Formation energy and density of crystals of space group Cm

For 12 crystals of space group Cm, the formation energy and density were calculated with MACE-MPA-0 using MACE. The results are collected in the following table.

| crystal | formation energy (eV/atom) | density (g/cm³) |
|---|---|---|
| La3YO6 | −3.5961 | 6.3 |
| Mg3Al2SnO8 | −2.7233 | 4.0 |
| GaAl3N4 | −1.2273 | 3.9 |
| Ta4Nb2N3 | −0.8975 | 12.9 |
| Zn2CdSe2S | −0.7005 | 4.9 |
| ScGa2BN4 | −0.6703 | 4.9 |
| Zn3HgS4 | −0.6200 | 5.0 |
| Zr2SiGe3 | −0.6093 | 6.7 |
| MgZn3Te4 | −0.5857 | 4.9 |
| Sn4TeSe2S5 | −0.3342 | 4.8 |
| GaInAs2 | −0.2779 | 5.2 |
| Si8GePb3 | 0.2768 | 5.1 |

For the crystals considered here, the density and the formation energy vary largely independently of each other. Of all crystals listed, Ta4Nb2N3 shows the highest density (12.9 g/cm³). At the other end of the range stands GaAl3N4, with 3.9 g/cm³.